**Maximum gap near the Fermi level and outward shift of the neighbours of point defects in crystals that contain indium**

We ran PBEsol calculations in VASP for 15 point defects in crystals that contain indium. The table shows the resulting maximum gap near the Fermi level and outward shift of the neighbours.

```
crystal     crystal structure                                                     defect  max. gap near the Fermi level (eV)  mean outward shift of neighbours (Å)
Al2Ga2InN5                R3m                  N vacancy (site 3 of 5), cell of 29 atoms                                 1.1                                -0.034
YSc2InN4                I-4m2                         Y-on-In antisite, cell of 32 atoms                                 0.5                                -0.007
AlInSbP                  Pmm2                         P-on-Al antisite, cell of 32 atoms                                 0.3                                -0.008
Al2InP3                  Imm2                        Al-on-In antisite, cell of 30 atoms                                 1.5                                -0.138
ScInN2                   R-3m                        In-on-Sc antisite, cell of 28 atoms                                 1.8                                 0.044
Al2GaInN4                 I-4                        In-on-Ga antisite, cell of 32 atoms                                 2.0                                 0.144
Ga2InN3                  P3m1                  N vacancy (site 3 of 6), cell of 35 atoms                                 0.7                                -0.085
AlGaIn2O6                  R3                  O vacancy (site 2 of 2), cell of 39 atoms                                 1.5                                -0.032
GaInCu2O4               P-3m1                        Ga-on-Cu antisite, cell of 32 atoms                                 0.2                                 0.024
NbInO4                   P2/c                        In-on-Nb antisite, cell of 24 atoms                                 3.2                                 0.138
GaIn2P3                  P3m1                        In-on-Ga antisite, cell of 24 atoms                                 0.6                                 0.122
MgAlInO4                 Imma  O vacancy (next to 2 Al, 1 In and 1 Mg), cell of 27 atoms                                 2.0                                -0.009
YSc2In2N5                  Cm   N vacancy (next to 1 In, 3 Sc and 2 Y), cell of 29 atoms                                 0.4                                 0.058
InGaZnO4                  R3m                        In-on-Ga antisite, cell of 28 atoms                                 1.1                                 0.128
Sc3In2N5                 R-3m                        Sc-on-In antisite, cell of 30 atoms                                 1.1                                -0.050
```

Knowing the outward shift of the neighbours of a crystal here does not tell much about its maximum gap near the Fermi level.